Crystals of space group Imma that contain oxygen: band gaps

For 10 crystals of space group Imma that contain oxygen, the band gaps given here were calculated with LAK, using VASP. Structural relaxation had been done earlier, with r2SCAN. The mean atomic mass is included for comparison. It follows from the formula and was not calculated.

| crystal | band gap (eV) | mean atomic mass (u) |
|---|---|---|
| V2AlO4 | 0.0 | 28 |
| CrWO6 | 0.0 | 41 |
| AlCo2O4 | 0.0 | 30 |
| BaTi2SnO7 | 1.9 | 42 |
| HfPbO3 | 2.9 | 87 |
| BaZrTi2O7 | 3.0 | 40 |
| BaHfTi2O7 | 3.1 | 48 |
| ZnAlGaO4 | 4.2 | 32 |
| ScZnAlO4 | 4.2 | 29 |
| YAlO3 | 5.1 | 33 |

The mean atomic mass does not follow the band gap in any clear way here.